Calculations with PBE0@PBE in GPAW were carried out for 10 films with (100) faces, and the resulting ionisation energy, electron affinity and band gap are collected below. All calculations were performed on structures relaxed with PBE.

| crystal | crystal structure | film | ionisation energy (eV) | electron affinity (eV) | band gap (eV) |
|---|---|---|---|---|---|
| KLaPdO3(100) | C2/m | 6.5 Å | 4.593 | 1.77 | 2.8 |
| CdSn2O3(100) | C2/m | 13.7 Å | 5.040 | 2.36 | 2.7 |
| Al6Ga4Sb5As5(100) | – | 8 Å, Sb at the surface | 5.287 | 3.49 | 1.8 |
| SrCaH4(100) | Pmn2_1 | 5.6 Å | 5.442 | 0.55 | 4.9 |
| Li2CN2(100) | I4/mmm | 5.6 Å | 6.075 | 0.98 | 5.1 |
| Ga3In2P5(100) | Imm2 | 6.0 Å | 6.109 | 4.21 | 1.9 |
| NaAuO2(100) | C2/m | 8.9 Å | 7.188 | 3.83 | 3.4 |
| LaNbSi2O8(100) | I-4m2 | 10.4 Å | 8.497 | 3.50 | 5.0 |
| Al2O3(100) | C2/m | 5.8 Å | 8.759 | 2.04 | 6.7 |
| AlPO4(100) | I-4 | 10.2 Å | 10.152 | 3.74 | 6.4 |

On the whole, the band gap is larger where the ionisation energy is higher, although the tendency is not strict. An exception is seen for Al6Ga4Sb5As5(100) and KLaPdO3(100): Al6Ga4Sb5As5(100) has the higher ionisation energy of the two (5.287 eV against 4.593 eV), yet its band gap is smaller (1.8 eV against 2.8 eV). Likewise, the tendency is not followed by Ga3In2P5(100) and SrCaH4(100). A higher ionisation energy is found for Ga3In2P5(100) than for SrCaH4(100) (6.109 eV and 5.442 eV, respectively), while the band gap of Ga3In2P5(100), at 1.9 eV, is smaller than that of SrCaH4(100), at 4.9 eV. A similar ionisation energy does not imply a similar band gap: Li2CN2(100) and Ga3In2P5(100), with 6.075 eV and 6.109 eV, have a band gap of 5.1 eV and 1.9 eV, respectively. The 3 crystals that contain aluminium have a mean ionisation energy of 8.066 eV, the others one of 6.135 eV.